**Bulk modulus, shear modulus and volume per atom of crystals that contain cadmium**

The table lists bulk modulus, shear modulus and volume per atom for 14 crystals that contain cadmium, calculated at the SevenNet-0 level with SevenNet 0.13.0.

| crystal | structure | bulk modulus (GPa) | shear modulus (GPa) | volume per atom (Å³) |
|---|---|---|---|---|
| Cd7HgSe8 | Cm | 44 | 11.93 | 30.1 |
| Cd2SeS | P-4m2 | 47 | 14.00 | 28.1 |
| La2CdS4 | spinel | 48 | 18.14 | 29.5 |
| Cd2HgS3 | Imm2 | 49 | 9.88 | 26.6 |
| ZnCd2HgS4 | P1 | 54 | 16.80 | 24.9 |
| Zn5CdSe3S3 | Cm | 60 | 23.06 | 22.9 |
| Cd2SiGeP4 | I-4 | 63 | 21.24 | 22.5 |
| MnCdSe2 | I4_1/amd | 76 | 29.17 | 21.9 |
| Th8CdCu3 | P422 | 76 | 14.67 | 26.7 |
| ZnCdO2 | P3m1 | 107 | 25.31 | 14.6 |
| CaCdSn2O6 | R3 | 128 | 46.57 | 13.7 |
| CdO | rock salt | 133 | 43.96 | 13.7 |
| ZrHfCd2O6 | P4/mmm | 149 | 49.41 | 14.0 |
| ZnCdO2 | R-3m | 156 | 34.45 | 11.9 |

Crystals with a higher bulk modulus mostly have a smaller volume per atom. Compared with Zn5CdSe3S3, Th8CdCu3 has a higher bulk modulus, 76 GPa against 60 GPa, but a larger volume per atom, 26.7 Å³ against 22.9 Å³. The mean volume per atom is 13.6 Å³ for the 5 crystals that contain oxygen and 25.9 Å³ for all others.